None of the numbers below were measured. The density of states near the Fermi level and maximum atomic spin moment of these 6 point defects in crystals that contain niobium were calculated with LAK in VASP. The structures themselves were not relaxed in these calculations. That step had been done earlier with PBEsol.

```
crystal	crystal structure	defect	DOS within 0.4 eV of the Fermi level (states/eV per atom)	max. spin moment of an atom (μB)
Nb4MnC2S4	P2/m	25% Br	0.279	4.2
TaNbVN3	P3m1	V vacancy, cell of 23 atoms	0.284	0.6
ZrNbC2	R-3m	Mn-doped, cell of 28 atoms	0.328	0.0
Ti2NbMoN4	P3m1	Nb-on-Ti antisite (site 1 of 2), cell of 32 atoms	0.401	0.4
TaNbAlCo	F-43m	Mn-doped, cell of 32 atoms	0.562	1.7
Nb3Co3Si2Ge	P-6	25% Ga	0.611	1.4
```

Knowing the maximum atomic spin moment of a crystal here tells you little about its density of states near the Fermi level. No crystal in the table exceeds the density of states near the Fermi level of Nb3Co3Si2Ge with 25% Ga, at 0.611 states/eV per atom, and none falls below that of Nb4MnC2S4 with 25% Br, at 0.279 states/eV per atom.